## A computational survey of change in volume per atom and maximum gap near the Fermi level in chlorine-doped crystals

For 19 chlorine-doped crystals, the change in volume per atom and maximum gap near the Fermi level given below were computed with the unnamed plane-wave code at the r2SCAN+D3(BJ) level.

```
crystal     crystal structure                                                                defect  change in volume (%)  max. gap near the Fermi level (eV)
MgZnCdO3                 P3m1                                            Cl-doped, cell of 36 atoms                   3.1                               0.534
Al2O3                    R-3c                                            Cl-doped, cell of 40 atoms                   5.7                               6.527
Bi2Se3                   R-3m                                            Cl-doped, cell of 35 atoms                   0.7                               0.549
LiF                 rock salt                                            Cl-doped, cell of 54 atoms                   4.5                               9.114
ZrHf2S6                 P-3m1                                            Cl-doped, cell of 36 atoms                  -0.2                               1.131
SnS2                CdI2 type  Cl-doped, +1.6% biaxial strain in the (0001) plane, cell of 27 atoms                   1.2                               1.621
Cd8TeSe3S4                 Pm                                            Cl-doped, cell of 32 atoms                   1.2                               0.554
Cu2ZnSnSe4                I-4                                            Cl-doped, cell of 40 atoms                   0.5                               0.364
CdSn2O3                  C2/m                                            Cl-doped, cell of 36 atoms                   3.6                               1.100
Bi2Sb2Te5S                 Pm                                            Cl-doped, cell of 40 atoms                   0.5                               0.614
ZrO2                   rutile                                            Cl-doped, cell of 24 atoms                   3.8                               3.897
Ba2ZrTiO6               Fm-3m                                            Cl-doped, cell of 40 atoms                   3.2                               2.744
YSiTe3                  P-31m                                            Cl-doped, cell of 30 atoms                  -1.2                               0.993
Sb2Te2Se                 R-3m                                            Cl-doped, cell of 35 atoms                  -0.1                               0.258
Ba2ScTaO6              P4/mmm                                            Cl-doped, cell of 40 atoms                   2.7                               1.735
ZnS                    P6_3mc                                            Cl-doped, cell of 36 atoms                   2.2                               2.457
BiSb3Te6                   P1                                            Cl-doped, cell of 30 atoms                  -0.4                               0.278
WMoSe2S2                   Pm                                            Cl-doped, cell of 24 atoms                   0.1                               0.518
Zn5HgSeS5                P3m1                                            Cl-doped, cell of 48 atoms                   1.4                               1.080
```

Among the crystals considered, Cl-doped LiF has the largest maximum gap near the Fermi level (9.114 eV), while Cl-doped Sb2Te2Se has the smallest (0.258 eV). In general, the maximum gap near the Fermi level is larger where the change in volume per atom is larger, although the relation is not strict. A counterexample is given by Cl-doped MgZnCdO3 and Cl-doped ZrHf2S6. With a change in volume per atom of 3.1 %, Cl-doped MgZnCdO3 exceeds Cl-doped ZrHf2S6 (-0.2 %) in this respect, but its maximum gap near the Fermi level, 0.534 eV, is smaller than the 1.131 eV found for Cl-doped ZrHf2S6.